Values of mean nearest-neighbour distance and maximum atomic spin moment are given for 9 films with (010) faces. All were obtained from PBEsol calculations performed with VASP.

```
crystal         crystal structure                     film  mean nearest-neighbour distance (Å)  max. spin moment of an atom (μB)
CrSb2(010)                   Pnnm                    6.8 Å                               2.7170                              3.33
FeNiPd(010)                  Imm2                    7.0 Å                               2.4652                              3.04
CoNiRu(010)                  Pmm2                    5.3 Å                               2.4447                              1.53
FeCo(010)                       –  12 Å, Fe at the surface                               2.3898                              2.78
MnCoP(010)                   Pnma                    3.4 Å                               2.2481                              2.97
CdCoF4(010)                  Cmmm                    3.5 Å                               2.0695                              2.72
FeCoB(010)                   Ima2                    7.5 Å                               2.0198                              2.59
Ga2Fe3B10(010)                  –   8 Å, Ga at the surface                               1.8277                              0.73
VO2(010)                     Pnma                    7.6 Å                               1.7568                              1.17
```

The maximum atomic spin moment and the mean nearest-neighbour distance tend to increase together across the table. Although MnCoP(010) has a larger maximum atomic spin moment than CoNiRu(010) (2.97 μB and 1.53 μB), its mean nearest-neighbour distance of 2.2481 Å is smaller than the 2.4447 Å of CoNiRu(010). The largest and smallest values of the maximum atomic spin moment are those of CrSb2(010) (3.33 μB) and Ga2Fe3B10(010) (0.73 μB).